Below are 7 nitrogen-doped crystals that contain oxygen. Their maximum gap near the Fermi level and maximum atomic spin moment were computed at the HSE06@PBE level with GPAW. All crystal structures had been optimized with PBE before the calculations.

| crystal | crystal structure | defect | max. gap near the Fermi level (eV) | max. spin moment of an atom (μB) |
|---|---|---|---|---|
| SiO2 | rutile | N-doped, +1% biaxial strain in the (001) plane, cell of 24 atoms | 3.910 | 0.287 |
| AlGa3O6 | Cm | N-doped, cell of 30 atoms | 3.452 | 0.297 |
| AlGaO3 | Cm | N-doped, cell of 30 atoms | 3.432 | 0.291 |
| ZrSiO4 | I4_1/amd | N-doped, cell of 36 atoms | 3.260 | 0.273 |
| Li2TaNbO6 | R3 | N-doped, cell of 40 atoms | 2.837 | 0.259 |
| YNbO4 | P2/c | N-doped, cell of 24 atoms | 2.370 | 0.220 |
| MgZnW2O8 | P2 | N-doped, cell of 24 atoms | 2.367 | 0.243 |

A tendency appears when we sort by the maximum gap near the Fermi level. As the maximum gap near the Fermi level becomes larger, the maximum atomic spin moment mostly becomes larger. An exception to the trend: N-doped SiO2 has a larger maximum gap near the Fermi level than N-doped AlGa3O6 (3.910 eV against 3.452 eV), but a smaller maximum atomic spin moment (0.287 μB against 0.297 μB). For N-doped AlGa3O6 the maximum atomic spin moment is 0.297 μB, the largest value in the table. For N-doped YNbO4 it is 0.220 μB, the smallest value.